Density of states near the Fermi level, change in volume per atom and distance to the site's neighbours of tungsten-doped crystals

The table below lists the density of states near the Fermi level, change in volume per atom and distance to the site's neighbours of 16 tungsten-doped crystals, calculated with r2SCAN in the unnamed code.

```
crystal    crystal structure                     defect  DOS within 0.4 eV of the Fermi level (states/eV per atom)  change in volume (%)  mean distance to neighbours (Å)
PtMo3                  Pm-3n  W-doped, cell of 32 atoms                                                       0.98                  0.06                             2.90
V3Pt                   Pm-3n  W-doped, cell of 32 atoms                                                       1.15                  0.66                             2.80
TaAl3                 I4/mmm  W-doped, cell of 36 atoms                                                       0.17                 -0.63                             2.80
VIr3              Cu3Au type  W-doped, cell of 32 atoms                                                       0.59                  0.64                             2.71
VRh                   P4/mmm  W-doped, cell of 32 atoms                                                       1.00                  0.63                             2.69
Cr23C6                 Fm-3m  W-doped, cell of 29 atoms                                                       0.79                  1.53                             2.58
Ti2MoSi2              P4/mbm  W-doped, cell of 30 atoms                                                       0.45                 -0.09                             2.56
Hf5NbC6                P-3m1  W-doped, cell of 48 atoms                                                       0.19                 -0.43                             2.24
Ta2Nb3C5                R-3m  W-doped, cell of 40 atoms                                                       0.34                 -0.36                             2.22
Hf2Ti3CN4               R-3m  W-doped, cell of 40 atoms                                                       0.36                  0.15                             2.18
TaVC2                 P4/mmm  W-doped, cell of 32 atoms                                                       0.50                 -0.58                             2.15
Ta2GaC              P6_3/mmc  W-doped, cell of 32 atoms                                                       0.35                 -0.39                             2.15
Hf8C5                   R-3m  W-doped, cell of 26 atoms                                                       0.33                 -1.65                             2.14
Nb2InC              P6_3/mmc  W-doped, cell of 32 atoms                                                       0.43                 -0.68                             2.13
Nb2AlC              P6_3/mmc  W-doped, cell of 32 atoms                                                       0.35                 -0.68                             2.13
TaMoN2                   P-6  W-doped, cell of 36 atoms                                                       0.50                  0.04                             2.12
```

Among these crystals, W-doped TaAl3 has the lowest density of states near the Fermi level (0.17 states/eV per atom) and W-doped V3Pt the highest (1.15 states/eV per atom). Where the density of states near the Fermi level is higher, the change in volume per atom is usually larger too. W-doped Ta2Nb3C5 and W-doped Nb2InC break the rule: W-doped Nb2InC has a higher density of states near the Fermi level (0.43 states/eV per atom against 0.34 states/eV per atom) and still a smaller change in volume per atom (-0.68 % against -0.36 %). Averaged over the 4 crystals that contain vanadium, the density of states near the Fermi level is 0.81 states/eV per atom. The remaining crystals average 0.44 states/eV per atom.